Calculated values of Fermi velocity and density of states near the Fermi level for crystals with the fluorite structure that contain hydrogen

We calculated the Fermi velocity and density of states near the Fermi level of 6 crystals with the fluorite structure that contain hydrogen with PBEsol, running Elk, and the values are set out in the table below. The atomic positions and cells had been relaxed with PBE before the present calculations were made. Unlike the other columns, the mean atomic mass was not calculated but taken from the chemical formula.

| crystal | mean Fermi velocity (×10⁵ m/s) | mean atomic mass (u) | DOS within 0.2 eV of the Fermi level (states/eV per atom) |
|---|---|---|---|
| LuH2 | 7.1 | 59 | 0.20 |
| NbH2 | 5.4 | 32 | 0.33 |
| LaH2 | 5.0 | 47 | 0.33 |
| VH2 | 3.4 | 18 | 0.47 |
| CrH2 | 3.2 | 18 | 0.63 |
| ErH2 | 0.5 | 56 | 2.41 |

Crystals with a higher Fermi velocity tended to have a lower density of states near the Fermi level.